For this screening we calculated the outward shift of the neighbours and maximum shift of a host atom of 14 germanium vacancies using r2SCAN as implemented in VASP, and the results are collected in the table.

| crystal | crystal structure | defect | mean outward shift of neighbours (Å) | max. shift of a host atom (Å) |
|---|---|---|---|---|
| Ca2Pd3Ge | R-3m | Ge vacancy, cell of 23 atoms | 0.02 | 0.075 |
| Ti4AlGeC2 | P-6m2 | Ge vacancy, cell of 31 atoms | 0.00 | 0.077 |
| HfGeO4 | I4_1/a | Ge vacancy, cell of 23 atoms | 0.12 | 0.130 |
| TiSiGe | Fdd2 | Ge vacancy, cell of 35 atoms | -0.04 | 0.148 |
| GeTe | R3m | Ge vacancy, cell of 31 atoms | 0.02 | 0.150 |
| Si3Ge2 | R3m | Ge vacancy (site 3 of 4), cell of 29 atoms | -0.19 | 0.204 |
| GeSnO4 | Cmmm | Ge vacancy, cell of 23 atoms | 0.15 | 0.250 |
| Si5Ge4Sn3C4 | P3m1 | Ge vacancy (site 4 of 4), cell of 47 atoms | -0.33 | 0.362 |
| Si2GeO6 | C2 | Ge vacancy, cell of 35 atoms | -0.03 | 0.380 |
| GeSn2Te2Se | P3m1 | Ge vacancy, cell of 23 atoms | 0.03 | 0.388 |
| Si5Ge3 | Cmm2 | Ge vacancy (next to 1 Ge and 3 Si), cell of 31 atoms | -0.28 | 0.471 |
| GeO2 | P4_12_12 | Ge vacancy, cell of 23 atoms | -0.39 | 0.748 |
| Si3Ge4Sn | P-43m | Ge vacancy, cell of 31 atoms | -0.43 | 1.549 |
| Si5Ge2 | R3m | Ge vacancy (site 1 of 4), cell of 41 atoms | -0.62 | 2.175 |

At the top of the range, the maximum shift of a host atom of the Ge vacancy in Si5Ge2 is largest, at 2.175 Å. At the bottom sits the Ge vacancy in Ca2Pd3Ge, with 0.075 Å. There is a general tendency for a larger maximum shift of a host atom to come with a smaller outward shift of the neighbours, with some exceptions. Not every crystal fits, though. The Ge vacancy in GeSnO4 has a maximum shift of a host atom of 0.250 Å against 0.077 Å for the Ge vacancy in Ti4AlGeC2, but its outward shift of the neighbours, at 0.15 Å, is larger than the 0.00 Å of the Ge vacancy in Ti4AlGeC2.